## Density, maximum atomic spin moment, mean nearest-neighbour distance and density of states near the Fermi level of crystals that contain strontium

The following table collects density, maximum atomic spin moment, mean nearest-neighbour distance and density of states near the Fermi level for 8 crystals that contain strontium. These are calculated values, obtained with PBE using VASP 6.6.1.

\begin{tabular}{lrrrrr}
\hline
crystal & structure & density (g/cm³) & max. spin moment of an atom (μB) & mean nearest-neighbour distance (Å) & DOS within 0.2 eV of the Fermi level (states/eV per atom) \\
\hline
BaSrRu2O6 & Fm-3m & 6.771 & 1.2 & 2.17 & 0.50 \\
Sr2TaVO6 & P4/mmm & 6.533 & 1.7 & 2.15 & 0.22 \\
Sr2TiCrO6 & P4/mmm & 5.215 & 1.9 & 2.10 & 0.32 \\
SrCoO3 & cubic perovskite & 5.727 & 1.9 & 2.08 & 0.71 \\
BaSrCoNiO5 & Pmmm & 5.969 & 2.4 & 2.06 & 0.81 \\
SrCaCrBiSe6 & F-43m & 5.029 & 2.6 & 2.73 & 0.82 \\
Sr2MnCoO6 & Fm-3m & 5.617 & 2.8 & 2.08 & 0.75 \\
Sr2SmIn & Heusler & 4.791 & 5.7 & 3.67 & 3.43 \\
\hline
\end{tabular}

Of all the crystals listed, Sr2SmIn has the largest maximum atomic spin moment, at 5.7 μB. The smallest maximum atomic spin moment belongs to BaSrRu2O6, at 1.2 μB. There is a tendency in the table for the density of states near the Fermi level to be higher where the maximum atomic spin moment is larger. An exception is Sr2TaVO6. Its maximum atomic spin moment (1.7 μB) is larger than that of BaSrRu2O6 (1.2 μB), while its density of states near the Fermi level (0.22 states/eV per atom) is lower than that of BaSrRu2O6 (0.50 states/eV per atom). Whether all of these crystals can be made is a question that calculations of this kind leave open, and some of them exist only on paper.